**Calculated density of states near the Fermi level and maximum atomic spin moment of crystals of four elements**

The table below lists the density of states near the Fermi level and maximum atomic spin moment of 14 crystals of four elements, calculated with WC in Quantum ESPRESSO 7.5. The structures used here are those obtained from a relaxation with r2SCAN.

```
crystal,structure,DOS within 0.2 eV of the Fermi level (states/eV per atom),max. spin moment of an atom (μB)
FeRuSb2O6,R3,0.67,3.4
FeRuBi2O6,R3,0.62,3.5
CaSc2FeO6,R-3,0.56,1.6
CaRu2PbO6,I-42m,0.56,0.9
SrSc2FeO6,R-3,0.55,1.6
BaSc2FeO6,R-3,0.54,1.6
SrCaRu2O6,I-42m,0.49,1.0
Ba2CoMoO6,Fm-3m,0.44,2.6
RbV2BiO6,I-42m,0.43,0.3
TiCrSiC3,P3m1,0.37,1.5
Ba2WMoO6,Fm-3m,0.33,0.9
Ba2VPN4,P4mm,0.25,0.6
Ba2MnMoO6,Fm-3m,0.23,3.9
Ba2FeMoO6,Fm-3m,0.19,3.6
```

Of the crystals in the table, FeRuSb2O6 has the highest density of states near the Fermi level (0.67 states/eV per atom) and Ba2FeMoO6 the lowest (0.19 states/eV per atom). Within this set, the density of states near the Fermi level shows no evident dependence on the maximum atomic spin moment. In the series CaSc2FeO6 0.56 states/eV per atom, SrSc2FeO6 0.55 states/eV per atom, BaSc2FeO6 0.54 states/eV per atom, only one element changes, moving down its group, and the density of states near the Fermi level falls at each step.